Calculations with r2SCAN+D3(BJ) in VASP yield the effective electron mass, band gap and density for 10 crystals of space group R-3m that contain chlorine. These values make up the table.

```
crystal	electron mass (mₑ)	band gap (eV)	density (g/cm³)
MgCl2	0.4	6.48	2.415
K2BrCl	0.4	5.30	2.463
Zn3CdCl8	0.4	4.69	3.741
CdCl2	0.4	4.11	4.111
LiAgCl2	0.4	3.13	4.157
La2SeCl2F2	0.9	3.07	4.919
Cd2I3Cl	0.5	2.38	5.217
ZrNCl	0.8	2.06	4.521
LiAuCl2	0.4	1.25	6.116
La2GeCl2	0.4	0.59	4.575
```

On the whole, the crystals with the larger band gap are those with the lower density. The tendency does not hold for La2SeCl2F2 and ZrNCl. Although the band gap is larger for La2SeCl2F2, at 3.07 eV compared with 2.06 eV, its density of 4.919 g/cm³ is higher than the 4.521 g/cm³ of ZrNCl. At 6.116 g/cm³, the density of LiAuCl2 is the highest in the table. At the other end stands MgCl2, with 2.415 g/cm³.